## Films with (001) faces: surface energy, density of states near the Fermi level and work function

Listed here are 12 films with (001) faces together with their surface energy, density of states near the Fermi level and work function. The calculations used PBE as implemented in SIESTA.

| crystal | crystal structure | film | surface energy (J/m²) | DOS within 0.2 eV of the Fermi level (states/eV per atom) | work function (eV) |
|---|---|---|---|---|---|
| Ni(001) | fcc | 10.5 Å | 2.6 | 1.7 | 4.441 |
| W(001) | bcc | 6.4 Å | 4.2 | 1.2 | 3.513 |
| MoSi2(001) | I4/mmm | 3.9 Å | 2.4 | 1.1 | 4.381 |
| TiNiSi(001) | Pnma | 7.0 Å | 2.7 | 1.0 | 3.632 |
| Co2Cu(001) | P2/m | 6.2 Å | 2.0 | 1.0 | 4.702 |
| Ni3Sn2Sb2(001) | C2/m | 5.2 Å | 0.8 | 0.6 | 4.127 |
| Al4Ni3(001) | C2/m | 9.0 Å | 1.5 | 0.6 | 4.159 |
| TiSi2(001) | Cmcm | 5.3 Å | 1.8 | 0.5 | 4.254 |
| NiCu5(001) | P2/m | 18.7 Å | 1.7 | 0.5 | 4.717 |
| Cu(001) | fcc | 5.3 Å | 1.8 | 0.3 | 4.537 |
| ZrN(001) | rock salt | 13.8 Å | 1.4 | 0.3 | 2.015 |
| TaC(001) | rock salt | 13.4 Å | 1.6 | 0.3 | 3.423 |

The work function and the surface energy of these crystals vary independently, as far as the table shows. The largest work function in the table belongs to NiCu5(001), at 4.717 eV, and the smallest to ZrN(001), at 2.015 eV.